Calculated volume per atom and density of elemental crystals

The values below are calculated, not measured. They give the volume per atom and density of 13 elemental crystals, from CHGNet 0.3.0 runs in the chgnet package.

```
crystal	structure	volume per atom (Å³)	density (g/cm³)
Ir	bcc	15.11	21.1
Au	bcc	18.18	18.0
Cu	P6_3/mmc	11.83	8.9
Cu	I4/mmm	11.91	8.9
Fe	fcc	10.68	8.7
In	bcc	28.14	6.8
La	P6_3/mmc	37.73	6.1
Sn	diamond	36.86	5.3
Ge	I4/mmm	24.88	4.8
Ti	bcc	17.48	4.5
Sr	bcc	54.00	2.7
Al	I4_1/amd	18.89	2.4
K	bcc	71.82	0.9
```

The volume per atom is largest for K (71.82 Å³) and smallest for Fe (10.68 Å³). As a rule, the density is lower where the volume per atom is larger. The rule does not always hold. Among the departures from this tendency is In. Its volume per atom of 28.14 Å³ exceeds the 17.48 Å³ of Ti, whereas its density (6.8 g/cm³) is higher than the 4.5 g/cm³ found for Ti. In is denser than Ti because its atoms are heavier on average. The mean atomic mass is 114.8 u for In and 47.9 u for Ti. This is enough to outweigh the larger volume per atom of In, since density is mass per atom over volume per atom.